**Point defects in crystals that contain tin: maximum gap near the Fermi level and change in volume per atom**

The table below lists 8 point defects in crystals that contain tin with their maximum gap near the Fermi level and change in volume per atom, all calculated with r2SCAN+rVV10 in VASP.

```
crystal,crystal structure,defect,max. gap near the Fermi level (eV),change in volume (%)
GeSnC2,P3m1,25% Sb,0.841,4.49
GeSnSeS,Pm,12.5% Bi,0.773,1.27
Ge4SnTe4S,R3m,"Sb-doped, cell of 30 atoms",0.443,-1.77
GeSnSe2,Pmn2_1,25% Al,0.435,-1.75
SnSb2Te2Se2,R3m,"Al-doped, cell of 28 atoms",0.292,-1.89
Ge2Sn2Se3S,Pm,16.7% As,0.287,-1.97
SnSb2Te4,R-3m,25% Ga,0.267,-2.53
Sn2Sb2Te4S,P-3m1,"Ge-doped, cell of 36 atoms",0.255,-1.80
```

Crystals with a larger change in volume per atom mostly have a larger maximum gap near the Fermi level as well, although this is a tendency rather than a strict rule. Not every pair follows this. Although Ge-doped Sn2Sb2Te4S has a larger change in volume per atom than Ge2Sn2Se3S with 16.7% As (-1.80 % against -1.97 %), its maximum gap near the Fermi level is smaller (0.255 eV against 0.287 eV). For the change in volume per atom, the two extremes are GeSnC2 with 25% Sb, at 4.49 %, and SnSb2Te4 with 25% Ga, at -2.53 %. If we separate out the 4 crystals that contain tellurium, their change in volume per atom averages -2.00 %. For the rest, the average is 0.51 %.